# Crystals of three elements: formation energy and volume per atom

This table holds calculated formation energy and volume per atom for 11 crystals of three elements. The method is PBE, and the program is VASP. The mean atomic mass is not a calculated result. It follows from the formula.

```
crystal            formation energy (eV/atom)  mean atomic mass (u)  volume per atom (Å³)
HoCo9Hg2 (P4/mbm)                        0.07                 91.38                  13.8
HoFe11Re (Imm2)                         −0.03                 74.26                  12.8
In5Sb2As3 (R3m)                         −0.17                104.24                  32.3
ErZn3Co (Pm-3m)                         −0.21                 84.47                  16.6
Al2Au3Pd3 (R-3m)                        −0.44                120.52                  16.9
TmAl4Ni (Cmcm)                          −0.54                 55.93                  17.0
VWN2 (Pmma)                             −0.64                 65.70                   9.5
TaNbS5 (Cm)                             −0.68                 62.02                  28.9
ZrTa2N3 (P-3m1)                         −1.17                 82.52                  11.2
Mg3BeO4 (Cm)                            −2.58                 18.24                  10.8
La3FeO6 (P3m1)                          −2.73                 56.86                  15.1
```

The formation energy ranges from −2.73 eV/atom for La3FeO6 up to 0.07 eV/atom for HoCo9Hg2. Crystals with a higher formation energy mostly have a higher mean atomic mass too. Al2Au3Pd3 and HoFe11Re are one counterexample. The formation energy of HoFe11Re (−0.03 eV/atom) is higher than that of Al2Au3Pd3 (−0.44 eV/atom), but the mean atomic mass of HoFe11Re (74.26 u) is lower than that of Al2Au3Pd3 (120.52 u). PBE tends to give slightly larger volumes than measured. The densities are then slightly too low.